**Calculated effective electron masses for crystals of space group R3**

For 8 crystals of space group R3, the effective electron masses were calculated at the SCAN level in GPAW. The results are tabulated below. All calculations used structures previously relaxed at the PBE level. No calculation was needed for the mean atomic mass, which followed from the formula.

```
crystal,electron mass (mₑ),mean atomic mass (u)
GaIn3S6,0.081,61
GaIn3O6,0.176,51
AlGaIn2O6,0.238,42
YScAlInO6,0.464,37
Sc2GaInO6,0.425,37
Al3GaS6,0.715,34
Mg2GeSnO6,0.326,34
ScAl2GaO6,0.446,26
```

The upper end of the effective electron mass range was 0.715 mₑ, for Al3GaS6. The lower end was 0.081 mₑ, for GaIn3S6. Crystals with a higher mean atomic mass generally had a smaller effective electron mass. YScAlInO6 and Mg2GeSnO6 went against this trend. YScAlInO6 had the higher mean atomic mass of the two (37 u against 34 u), yet its effective electron mass was larger: 0.464 mₑ against 0.326 mₑ. The 5 crystals that contain indium had a mean effective electron mass of 0.277 mₑ, the others one of 0.496 mₑ.